## Comparing minimum direct gap and volume per atom across crystals that contain gallium

The table lists 7 crystals that contain gallium together with their minimum direct gap and volume per atom. All values were calculated with PBE+D3(BJ) in GPAW 26.7.0.

| crystal | structure | minimum direct gap (eV) | volume per atom (Å³) |
|---|---|---|---|
| AlGa2As3 | P3m1 | 0.754 | 23.05 |
| GaIn3Te2Se2 | Cm | 0.224 | 31.03 |
| YGaSe3 | P3m1 | 0.338 | 26.12 |
| Al2Ga6TeSe7 | P3m1 | 0.590 | 25.23 |
| Ga6TeSe5 | Cm | 0.655 | 25.50 |
| GaInCu2Te4 | I-4 | 0.279 | 28.34 |
| Ga7InSe4S4 | Cm | 1.041 | 23.81 |

Ga7InSe4S4 has the largest minimum direct gap in the table, 1.041 eV. At the other end, GaIn3Te2Se2 has the smallest minimum direct gap, 0.224 eV. Sorting the rows by minimum direct gap reveals a pattern. Crystals whose minimum direct gap is larger tend to have a volume per atom that is smaller, though not in every case. The tendency does not hold everywhere. Take Ga6TeSe5 and Al2Ga6TeSe7. The minimum direct gap of Ga6TeSe5 is 0.655 eV and that of Al2Ga6TeSe7 is 0.590 eV, so Ga6TeSe5 has the larger minimum direct gap. Even so, the volume per atom of Ga6TeSe5 is larger than that of Al2Ga6TeSe7, 25.50 Å³ compared with 25.23 Å³.

We should keep one limit in mind. These calculations cannot tell us whether every crystal here can actually be made, and some exist only on paper.